# Band gap and formation energy of crystals of space group Cm that contain selenium

Table 1 lists the band gap and formation energy of 14 crystals of space group Cm that contain selenium, calculated at the PBE level with SIESTA 5.4.2. The mean atomic mass is not a calculated quantity but follows directly from the chemical formula.

| crystal | band gap (eV) | mean atomic mass (u) | formation energy (eV/atom) |
|---|---|---|---|
| Pt3Te4Se2 | 0.000 | 139.29 | −0.275 |
| Hg4Se3S | 0.000 | 133.92 | −0.317 |
| Hg2SeS | 0.000 | 128.05 | −0.403 |
| BiSb3Te4Se2 | 0.310 | 124.26 | −0.211 |
| In3SbTe5Se | 0.000 | 118.32 | −0.272 |
| Cd8Te6SeS | 0.481 | 110.99 | −0.407 |
| Mg2Cd3Te4Se | 1.220 | 97.52 | −0.647 |
| Hf4Se3S5 | 0.320 | 92.60 | −1.599 |
| Au2As2TeSe2S3 | 0.000 | 92.55 | 0.078 |
| Zn3Cd5Se8 | 0.677 | 86.87 | −0.624 |
| ZnCd4SeS4 | 1.013 | 72.22 | −0.684 |
| Zn4Se3S | 1.411 | 66.31 | −0.686 |
| MgNiSe2 | 0.000 | 60.23 | −0.551 |
| Mg2SeS | 2.807 | 39.91 | −1.389 |

Crystals with a larger band gap tend to have a lower formation energy. Exceptions do occur. Mg2Cd3Te4Se has a larger band gap than Hf4Se3S5 (1.220 eV against 0.320 eV), yet its formation energy is higher (−0.647 eV/atom against −1.599 eV/atom). Averaged over the 3 crystals that contain magnesium, the band gap is 1.342 eV. The remaining ones average 0.383 eV.